Calculated net spin moment per atom, volume per atom, density of states near the Fermi level and formation energy of crystals that contain manganese

This table gives 7 crystals that contain manganese and their net spin moment per atom, volume per atom, density of states near the Fermi level and formation energy. All values come from optB86b-vdW calculations run in VASP.

```
crystal        structure  net moment per atom (μB)  volume per atom (Å³)  DOS within 0.2 eV of the Fermi level (states/eV per atom)  formation energy (eV/atom)
MnNiPdPt            Pmmm                     1.185                  13.5                                                       0.94                      −0.204
Mn3GaCo3Si          P4mm                     1.086                  11.2                                                       0.85                      −0.171
MnNi4Ge3           Im-3m                     0.485                  12.3                                                       0.62                      −0.139
Mn2Ni             P4/nmm                     0.322                  10.6                                                       1.39                      −0.004
Mn3GaCo3Sn          P4mm                     1.330                  12.6                                                       1.06                       0.026
Mn2Co               Fmmm                     1.175                  10.7                                                       1.95                       0.134
MgMnBi      half-Heusler                     1.238                  23.2                                                       0.89                       0.206
```

The table shows a tendency. The larger the volume per atom, the larger the net spin moment per atom, in most cases. Compare MnNi4Ge3 and Mn2Co. The volume per atom is 12.3 Å³ for MnNi4Ge3 and 10.7 Å³ for Mn2Co. The net spin moment per atom is 0.485 μB for MnNi4Ge3 and 1.175 μB for Mn2Co. So MnNi4Ge3 has the larger volume per atom but the smaller net spin moment per atom. Mn2Ni and Mn2Co have nearly the same volume per atom, 10.6 Å³ and 10.7 Å³. Their net spin moment per atom differs clearly, at 0.322 μB and 1.175 μB.